# Computed Drude plasma energy and density of states at the Fermi level of elemental crystals

The values of Drude plasma energy and density of states at the Fermi level in the table come from LDA calculations in VASP 6.6.1 on 6 elemental crystals.

| crystal | structure | Drude plasma energy (eV) | DOS at the Fermi level (states/eV per atom) |
|---|---|---|---|
| Fe | bcc | 7.48 | 1.024 |
| W | bcc | 8.10 | 0.435 |
| Rh | fcc | 10.44 | 1.219 |
| Ir | fcc | 10.78 | 0.906 |
| Al | fcc | 12.55 | 0.409 |
| Al | hcp | 12.88 | 0.415 |

The Drude plasma energy reaches its maximum for Al (hcp) (12.88 eV) and its minimum for Fe (7.48 eV). Where the density of states at the Fermi level is higher, the Drude plasma energy is usually lower. One exception involves Rh and Fe. The density of states at the Fermi level of Rh is higher (1.219 states/eV per atom against 1.024 states/eV per atom), but its Drude plasma energy is higher (10.44 eV against 7.48 eV).